Collected here are the lattice parameter a and estimated Vickers hardness of 12 crystals of space group P-4m2. None of the values is taken from experiment, since each was obtained in a MACE-MPA-0 calculation with MACE 0.3.16.

| crystal | a (Å) | estimated Vickers hardness (GPa) |
|---|---|---|
| In2SbAs | 4.530 | 2.77 |
| GaInSb2 | 4.519 | 3.18 |
| In4SbAsP2 | 4.370 | 3.23 |
| SiGe2Sn | 4.088 | 3.50 |
| GaInAs2 | 4.216 | 3.71 |
| AlInSbP | 4.242 | 3.88 |
| GaInP2 | 4.050 | 5.47 |
| Al2AsP | 3.958 | 6.17 |
| InB3P4 | 3.296 | 6.27 |
| Ga2AsP | 3.970 | 6.29 |
| GaInN2 | 3.370 | 8.81 |
| B2AsP | 3.295 | 13.51 |

Within the table, B2AsP has the highest estimated Vickers hardness, at 13.51 GPa, while In2SbAs has the lowest, at 2.77 GPa. The lattice parameter a and the estimated Vickers hardness broadly move in opposite directions, so that crystals whose lattice parameter a is larger usually have a lower estimated Vickers hardness.

One pair that departs from this trend is AlInSbP and SiGe2Sn. Although the lattice parameter a of AlInSbP is larger (4.242 Å compared with 4.088 Å), its estimated Vickers hardness of 3.88 GPa is higher than the 3.50 GPa found for SiGe2Sn. Splitting the table into the 4 crystals that contain antimony and the rest, we obtain mean estimated Vickers hardness values of 3.27 GPa and 6.72 GPa, respectively.